For 9 films that contain platinum, surface energy and work function were calculated with PBEsol using CP2K. The results are given below.

```
crystal	crystal structure	film	surface energy (J/m²)	work function (eV)
Pt2Se3S(010)	Cm	5.6 Å	1.065	5.438
AlPt(110)	CsCl type	6.5 Å	1.251	4.851
Pt2SiGe(001)	P2_1/c	7.3 Å	1.498	4.847
ZnCuPt2(110)	Heusler	8.5 Å	1.817	5.235
Mn2PtRuP2(100)	Pmn2_1	3.6 Å	1.893	4.537
NiPtSi2(100)	Pmn2_1	3.5 Å	1.956	4.731
PdPtSi(10-10)	P-62m	5.6 Å	2.001	4.976
HfPtGe(110)	half-Heusler	6.5 Å	2.205	4.458
PtIr3(0001)	P6_3/mmc	9.0 Å	2.289	5.792
```

The highest surface energy in the table belongs to PtIr3(0001) (2.289 J/m²), the lowest to Pt2Se3S(010) (1.065 J/m²). Work function and surface energy show no consistent connection in these data.